Computed Young's modulus, volume per atom and bulk modulus for crystals that contain tellurium

We calculated the Young's modulus, volume per atom and bulk modulus of 20 crystals that contain tellurium with rev-vdW-DF2, using VASP, and list them in the following table.

| crystal | structure | Young's modulus (GPa) | volume per atom (Å³) | bulk modulus (GPa) |
|---|---|---|---|---|
| ZnTe | zinc blende | 57.26 | 28.9 | 46.4 |
| NbTeSe | P6_3mc | 52.43 | 24.5 | 40.7 |
| Pb4TeSe3 | Pm-3m | 67.48 | 30.8 | 47.4 |
| ZrTe2 | CdI2 type | 53.51 | 29.7 | 29.9 |
| Si2Te3S | P1 | 17.03 | 32.1 | 13.2 |
| SiTeS | Ima2 | 15.44 | 29.9 | 13.2 |
| In2TeSe | P6_3mc | 31.01 | 33.2 | 23.0 |
| PtTeO | P3m1 | 62.94 | 16.5 | 109.6 |
| GaTe | R3m | 39.06 | 30.7 | 24.4 |
| Sb4TeSe5 | Cm | 56.43 | 28.1 | 36.5 |
| KNaAl2Te4 | I422 | 34.95 | 30.3 | 23.4 |
| Sb2TeSe2 | C2/m | 54.45 | 29.0 | 35.6 |
| InSiTe3 | P-31m | 38.05 | 31.2 | 26.5 |
| GeTe | Pnma | 75.10 | 27.0 | 29.4 |
| MoTe2 | P6_3/mmc | 73.66 | 25.3 | 40.2 |
| Sb2Te2Se | Cm | 52.13 | 30.8 | 34.0 |
| TiTe2 | P6_3/mmc | 36.28 | 27.4 | 33.2 |
| AlSiTe | R-3m | 53.92 | 27.2 | 33.0 |
| HfTe2 | P6_3/mmc | 38.91 | 30.3 | 30.9 |
| Pb4Te3Se | Pm-3m | 64.06 | 33.4 | 43.3 |

The Young's modulus of PtTeO (62.94 GPa) is close to that of Pb4Te3Se (64.06 GPa), yet their bulk modulus values differ clearly (109.6 GPa and 43.3 GPa). Across the table, a higher Young's modulus and a higher bulk modulus generally occur together. The trend does not hold for GeTe and NbTeSe, among others: GeTe has the higher Young's modulus of the two (75.10 GPa against 52.43 GPa) but a lower bulk modulus (29.4 GPa against 40.7 GPa). A mean bulk modulus of 21.5 GPa holds for the 4 crystals that contain silicon, compared with 39.2 GPa for the remaining ones.